# Data brief: maximum atomic spin moment and formation energy of crystals that contain oxygen

Each row is one of 12 crystals that contain oxygen. The columns give maximum atomic spin moment and formation energy. Every value was calculated with PBE+U, using VASP.

```
crystal,structure,max. spin moment of an atom (μB),formation energy (eV/atom)
Al4FeO7,Cmcm,3.76,-3.08
ZrFeO3,R-3,3.75,-2.89
Sr2V4O9F2,C2/m,1.02,-2.91
LiMn2O4,Imma,3.89,-2.08
Mg2FeNi3O8,R-3m,4.17,-1.71
MnInO3,P6_3cm,3.85,-1.99
Sr3CoRuO6,C2/c,2.72,-2.40
NaCr3O6,Cc,2.93,-2.10
HfMnPb2O6,P4mm,3.29,-2.30
BaVN2O8,C2/m,1.07,-1.40
VCoBiO6,P4_2nm,3.09,-1.65
CaTa2Mn2O9,Cmc2_1,3.94,-2.88
```

BaVN2O8 has the highest formation energy in the table: -1.40 eV/atom. Al4FeO7 has the lowest: -3.08 eV/atom. The formation energy and the maximum atomic spin moment show no clear relation in this table. Compare Sr2V4O9F2 and CaTa2Mn2O9. Their formation energies are -2.91 eV/atom and -2.88 eV/atom, nearly equal. Their maximum atomic spin moments are 1.02 μB and 3.94 μB, clearly apart.

These calculations do not show whether all of these crystals can be made. Some exist only on paper.